For 13 crystals that contain titanium, the minimum direct gaps were calculated with HSE06, using Quantum ESPRESSO 7.5, and are listed in the table. The structures used here come from an earlier relaxation with r2SCAN. Unlike the other columns, the mean atomic mass is taken from the formula, not calculated.

| crystal | minimum direct gap (eV) | mean atomic mass (u) |
|---|---|---|
| BaTiO3 (cubic perovskite) | 3.3 | 46.6 |
| TiO2 (I4_1/amd) | 4.0 | 26.6 |
| Mg2TiSiO6 (R3) | 5.3 | 22.1 |
| Ti2N2O (I4/mmm) | 2.1 | 27.9 |
| LiTiAlPd (F-43m) | 1.6 | 47.1 |
| HfTi3S8 (C2/m) | 0.4 | 48.2 |
| TiO2 (rutile) | 3.4 | 26.6 |
| TiO2 (Pbca) | 3.8 | 26.6 |
| TiSi3O8 (P3m1) | 6.2 | 21.7 |
| TiSi2O6 (C2) | 6.2 | 22.2 |
| BaTiO3 (R3m) | 4.3 | 46.6 |
| TiMnO3 (R3c) | 3.2 | 30.2 |
| BaTiO3 (P4mm) | 3.7 | 46.6 |

Taking only the 3 crystals that contain silicon, the minimum direct gap averages 5.9 eV. The remaining crystals average 3.0 eV. On the whole, the minimum direct gap and the mean atomic mass move in opposite directions: a larger minimum direct gap mostly goes with a lower mean atomic mass. The trend does not hold for BaTiO3 (R3m) and TiO2 (rutile). Although BaTiO3 (R3m) has a larger minimum direct gap (4.3 eV versus 3.4 eV), its mean atomic mass is higher, at 46.6 u compared with 26.6 u.